## Mean nearest-neighbour distance, density of states near the Fermi level and work function of films that contain tantalum: calculated values

The table lists the calculated mean nearest-neighbour distance, density of states near the Fermi level and work function of 15 films that contain tantalum. All values were obtained with PBE in the unnamed plane-wave code.

| crystal | crystal structure | film | mean nearest-neighbour distance (Å) | DOS within 0.2 eV of the Fermi level (states/eV per atom) | work function (eV) |
|---|---|---|---|---|---|
| TiTa3(110) | Fm-3m | 9.3 Å | 2.746 | 1.628 | 4.67 |
| TaWMo2(010) | Cmm2 | 9.1 Å | 2.717 | 0.805 | 4.64 |
| LiZrTa(10-10) | P6_3/mmc | 8.2 Å | 2.688 | 0.894 | 3.48 |
| TaWSi2Ge2(100) | C2/m | 16.4 Å | 2.654 | 0.494 | 4.26 |
| ZrHf2TaSi4(010) | – | 11 Å, Ta at the surface | 2.558 | 0.659 | 4.41 |
| TaNi3(100) | Pmmn | 6.4 Å | 2.508 | 0.476 | 4.77 |
| ZrTaW2Si4(010) | – | 10 Å, Ta at the surface | 2.496 | 0.883 | 4.08 |
| Ta3Nb3P2C4(10-10) | – | 8 Å, P at the surface | 2.260 | 0.617 | 4.95 |
| HfTa2C3(001) | Immm | 14.4 Å | 2.222 | 0.295 | 4.19 |
| HfTaC2(11-20) | R-3m | 9.7 Å | 2.177 | 0.381 | 3.71 |
| Zr3Ta2C5(100) | R-3m | 8.4 Å | 2.142 | 0.530 | 4.59 |
| TiTa2NbC4(11-20) | R3m | 7.9 Å | 2.128 | 0.363 | 3.89 |
| TaNbN(100) | P4/nmm | 6.3 Å | 2.116 | 0.791 | 3.62 |
| TaMoCN(11-20) | P3m1 | 7.3 Å | 2.093 | 0.411 | 3.86 |
| Ta6CN5(010) | Amm2 | 13.7 Å | 2.054 | 0.321 | 4.57 |

As a tendency, the crystals with the larger mean nearest-neighbour distances also have the higher densities of states near the Fermi level. The tendency does not hold for TaNi3(100) compared with TaNbN(100). Although the mean nearest-neighbour distance of TaNi3(100) is larger, at 2.508 Å against 2.116 Å, its density of states near the Fermi level of 0.476 states/eV per atom is lower than the 0.791 states/eV per atom of TaNbN(100).